# Table of lattice parameter a, longitudinal speed of sound and transverse speed of sound for crystals of the CsCl type

For 8 crystals of the CsCl type, the lattice parameter a, longitudinal speed of sound and transverse speed of sound were calculated with PBE in Quantum ESPRESSO. The results are listed in the table below.

```json
[
  {"crystal": "LaHg", "a (Å)": 3.9144, "longitudinal speed of sound (km/s)": 2.76, "transverse speed of sound (km/s)": 1.30},
  {"crystal": "CaPd", "a (Å)": 3.5331, "longitudinal speed of sound (km/s)": 3.90, "transverse speed of sound (km/s)": 1.95},
  {"crystal": "YCu", "a (Å)": 3.4738, "longitudinal speed of sound (km/s)": 4.47, "transverse speed of sound (km/s)": 2.45},
  {"crystal": "InNi", "a (Å)": 3.1505, "longitudinal speed of sound (km/s)": 4.28, "transverse speed of sound (km/s)": 2.06},
  {"crystal": "TiRu", "a (Å)": 3.0806, "longitudinal speed of sound (km/s)": 6.52, "transverse speed of sound (km/s)": 3.58},
  {"crystal": "LiPd", "a (Å)": 2.9906, "longitudinal speed of sound (km/s)": 4.04, "transverse speed of sound (km/s)": 2.07},
  {"crystal": "CoGe", "a (Å)": 2.9284, "longitudinal speed of sound (km/s)": 4.77, "transverse speed of sound (km/s)": 1.98},
  {"crystal": "FeCo", "a (Å)": 2.8455, "longitudinal speed of sound (km/s)": 6.23, "transverse speed of sound (km/s)": 3.40}
]
```

No crystal in the table exceeds the lattice parameter a of LaHg, which is 3.9144 Å, and none falls below that of FeCo, which is 2.8455 Å. Crystals with a larger lattice parameter a tend to have a lower longitudinal speed of sound. Compare YCu (lattice parameter a 3.4738 Å, longitudinal speed of sound 4.47 km/s) with LiPd (lattice parameter a 2.9906 Å, longitudinal speed of sound 4.04 km/s). The lattice parameter a is larger for YCu, but the longitudinal speed of sound is higher, contrary to the tendency. A further case is given by TiRu, whose lattice parameter a is 3.0806 Å and thus larger than that of CoGe (2.9284 Å). Its longitudinal speed of sound, however, is higher: 6.52 km/s for TiRu against 4.77 km/s for CoGe.